## Table of calculated change in volume per atom, distance to the site's neighbours and density of states near the Fermi level: indium-doped crystals that contain carbon

The table reports change in volume per atom, distance to the site's neighbours and density of states near the Fermi level for 9 indium-doped crystals that contain carbon. These values were not measured but calculated, with PBEsol in the unnamed plane-wave code.

| crystal | crystal structure | defect | change in volume (%) | mean distance to neighbours (Å) | DOS within 0.4 eV of the Fermi level (states/eV per atom) |
|---|---|---|---|---|---|
| Ti2SnC | P6_3/mmc | In-doped, +1.6% biaxial strain in the (0001) plane, cell of 32 atoms | 0.282 | 3.073 | 0.471 |
| Ta2GaC | P6_3/mmc | In-doped, cell of 32 atoms | 1.211 | 2.984 | 0.357 |
| HfTiSiC | Pm | In-doped, cell of 32 atoms | 2.058 | 2.704 | 0.436 |
| SiGe6C | P3m1 | In-doped, cell of 32 atoms | 1.289 | 2.529 | 0.147 |
| GeSn2C | P-4m2 | In-doped, cell of 32 atoms | −0.264 | 2.446 | 0.232 |
| TaC | rock salt | In-doped, cell of 54 atoms | 0.680 | 2.283 | 0.286 |
| Si3C | Pm | In-doped, cell of 24 atoms | 3.679 | 2.258 | 0.118 |
| Si6GeC5 | Pmm2 | In-doped, cell of 48 atoms | 2.029 | 2.181 | 0.064 |
| TaSiC2 | P3m1 | In-doped, cell of 32 atoms | 2.659 | 2.172 | 0.206 |

In most cases, the distance to the site's neighbours is larger where the density of states near the Fermi level is higher. One deviation is seen for In-doped TaC compared with In-doped SiGe6C: the density of states near the Fermi level is higher for In-doped TaC (0.286 states/eV per atom) than for In-doped SiGe6C (0.147 states/eV per atom), whereas the distance to the site's neighbours of In-doped TaC (2.283 Å) is smaller than that of In-doped SiGe6C (2.529 Å). The highest density of states near the Fermi level in the table is found for In-doped Ti2SnC (0.471 states/eV per atom), and the lowest density of states near the Fermi level for In-doped Si6GeC5 (0.064 states/eV per atom). A mean density of states near the Fermi level of 0.148 states/eV per atom is obtained for the 3 crystals that contain germanium, and one of 0.312 states/eV per atom for the rest.